## Results for films that contain tellurium: electron affinity and minimum direct gap

The table lists electron affinity and minimum direct gap for 8 films that contain tellurium. I calculated every value with PBE+D3, running CP2K 2026.2. These calculations start from structures that had already been relaxed with PBEsol.

| crystal | crystal structure | film | electron affinity (eV) | minimum direct gap (eV) |
|---|---|---|---|---|
| Hg6Te5Se(010) | Cm | 13.7 Å | 4.5 | 0.27 |
| ZnHg2Te2S(010) | Imm2 | 6.6 Å | 4.0 | 0.60 |
| CdHgTeSe(11-20) | R3m | 6.7 Å | 4.0 | 1.14 |
| Zn2Cd2TeSe3(010) | Cm | 6.3 Å | 3.7 | 1.86 |
| Cd2TeSe(11-20) | R3m | 8.9 Å | 4.0 | 1.42 |
| HgTe(100) | zinc blende | 6.9 Å | 3.8 | 1.08 |
| Zn3Cd2Te2S3(11-20) | R3m | 4.1 Å | 3.2 | 2.55 |
| Mg2Zn2TeSe3(11-20) | – | 8 Å, Te at the surface | 3.6 | 2.21 |

Zn3Cd2Te2S3(11-20) has the largest minimum direct gap in the table, at 2.55 eV, and Hg6Te5Se(010) the smallest, at 0.27 eV. Crystals with a larger electron affinity mostly have a smaller minimum direct gap, though not in every case. Compare Cd2TeSe(11-20) with HgTe(100). The electron affinity of Cd2TeSe(11-20) is larger (4.0 eV against 3.8 eV), and still its minimum direct gap of 1.42 eV is larger than that of HgTe(100), which is 1.08 eV. Taking the 4 crystals that contain mercury, the mean minimum direct gap is 0.77 eV, against 2.01 eV for the rest.